The table below lists the density of states near the Fermi level and mean nearest-neighbour distance of 7 crystals of space group P3m1, all calculated with LDA in SIESTA 5.4.2.

```
crystal	DOS within 0.2 eV of the Fermi level (states/eV per atom)	mean nearest-neighbour distance (Å)
Si3Ge2SnC2	0.1	2.076
HfW2S6	0.1	2.432
Al3SbPN	0.2	2.171
In3Ag7	0.3	2.855
ZrNb3Al2C2	0.4	2.348
TaMoTe2Se2	0.5	2.621
AuGe2SbTe5	0.6	2.916
```

A higher density of states near the Fermi level mostly comes with a larger mean nearest-neighbour distance. Compare Al3SbPN with HfW2S6. Al3SbPN has a higher density of states near the Fermi level, 0.2 states/eV per atom against 0.1 states/eV per atom, and still its mean nearest-neighbour distance, at 2.171 Å, is smaller than that of HfW2S6, at 2.432 Å.